# Calculated gap between filled and empty levels and maximum shift of a host atom of point defects in crystals that contain oxygen

Calculated with r2SCAN in the unnamed code, the gap between filled and empty levels and maximum shift of a host atom of 17 point defects in crystals that contain oxygen are summarized in the following table.

| crystal | crystal structure | defect | gap between filled and empty levels (eV) | max. shift of a host atom (Å) |
|---|---|---|---|---|
| ZrHfO4 | P-4m2 | Hf-on-Zr antisite, cell of 48 atoms | 4.88 | 0.012 |
| La2O3 | Ia-3 | O interstitial, cell of 41 atoms | 3.79 | 1.214 |
| HfTiO4 | Pmc2_1 | O interstitial, cell of 25 atoms | 3.27 | 0.774 |
| Mg14Ge5O24 | Pbam | O vacancy (site 3 of 9), cell of 85 atoms | 3.08 | 0.192 |
| Y2CN2O2 | P6_3/mmc | C vacancy, cell of 41 atoms | 1.53 | 0.586 |
| HfO2 | P2_1/c | O vacancy (3-fold site), cell of 23 atoms | 1.34 | 0.072 |
| MoO3 | P2_1/c | O interstitial, cell of 33 atoms | 1.28 | 0.800 |
| Li3BiO4 | P2/c | O vacancy (5-fold site), cell of 31 atoms | 1.04 | 0.325 |
| Mg6NiO8 | Fm-3m | Ni-on-Mg antisite, cell of 30 atoms | 0.94 | 0.012 |
| MgTiO3 | C2/m | O vacancy (4-fold site), cell of 29 atoms | 0.81 | 0.101 |
| Hf2SiSnO8 | I-4m2 | Sn vacancy, cell of 47 atoms | 0.71 | 0.191 |
| InAu7O4 | C2/m | O interstitial, cell of 37 atoms | 0.52 | 1.908 |
| Y2TaNbO8 | C2 | Nb-on-Y antisite (site 1 of 2), cell of 24 atoms | 0.43 | 0.076 |
| HfVO4 | P2_1 | O vacancy (site 1 of 4), cell of 23 atoms | 0.38 | 0.378 |
| MnCr2O4 | spinel | Mn vacancy (site 2 of 2), cell of 27 atoms | 0.00 | 0.100 |
| ZnCdC2O6 | R-3 | C vacancy, cell of 39 atoms | 0.00 | 0.144 |
| K2TaNbO6 | P4/mmm | O vacancy (next to 2 Ta), cell of 39 atoms | 0.00 | 0.118 |

For the O vacancy in Mg14Ge5O24 and the Sn vacancy in Hf2SiSnO8, the maximum shift of a host atom is nearly identical (0.192 Å, 0.191 Å), while the gap between filled and empty levels differs clearly (3.08 eV, 0.71 eV). For these crystals, knowing the maximum shift of a host atom gives little indication of the gap between filled and empty levels.